## Maximum zone-centre phonon frequency without LO shift, transverse speed of sound, refractive index and shear modulus in crystals that contain oxygen

Using VASP and PBEsol, I worked out the maximum zone-centre phonon frequency without LO shift, transverse speed of sound, refractive index and shear modulus of 11 crystals that contain oxygen. The results are gathered in the table.

| crystal | structure | max. phonon at Γ, no LO shift (cm⁻¹) | transverse speed of sound (km/s) | long-wavelength refractive index | shear modulus (GPa) |
|---|---|---|---|---|---|
| TaNbV2O10 | Pm | 980.5 | 3.116 | 2.4 | 47.77 |
| SrZrO3 | cubic perovskite | 570.1 | 4.211 | 2.2 | 94.57 |
| Rb2MgC2O6 | R-3m | 1417.6 | 2.603 | 1.6 | 24.74 |
| MgTiO3 | R-3 | 701.5 | 4.795 | 2.2 | 89.96 |
| MgSnO3 | cubic perovskite | 783.1 | 3.837 | 2.1 | 73.58 |
| NaHO | P2_1/m | 3673.2 | 2.649 | 1.6 | 15.01 |
| CaTeO4 | I4_1/a | 752.3 | 2.524 | 2.0 | 31.43 |
| HfSnO3 | R3m | 598.2 | 2.656 | 2.4 | 57.52 |
| CaMoO4 | I4_1/a | 873.1 | 2.905 | 2.0 | 36.53 |
| Cs3TaO8 | I-42m | 900.6 | 1.500 | 1.7 | 11.86 |
| LuScAl2O6 | P-3m1 | 803.8 | 4.171 | 2.0 | 98.83 |

The highest maximum zone-centre phonon frequency without LO shift in the table belongs to NaHO, at 3673.2 cm⁻¹, and the lowest to SrZrO3, at 570.1 cm⁻¹. The shear modulus and the maximum zone-centre phonon frequency without LO shift largely move against each other: the higher the one, the lower the other, as a rule.

LuScAl2O6 and HfSnO3 break the pattern. With 98.83 GPa, LuScAl2O6 has the higher shear modulus (against 57.52 GPa for HfSnO3), while its maximum zone-centre phonon frequency without LO shift of 803.8 cm⁻¹ is higher than the 598.2 cm⁻¹ of HfSnO3. A second exception involves TaNbV2O10 and CaTeO4: TaNbV2O10 has the higher shear modulus (47.77 GPa against 31.43 GPa), yet its maximum zone-centre phonon frequency without LO shift of 980.5 cm⁻¹ is higher than the 752.3 cm⁻¹ of CaTeO4. Keep in mind that calculations of this sort leave open whether all of these crystals can be made, and some exist only on paper.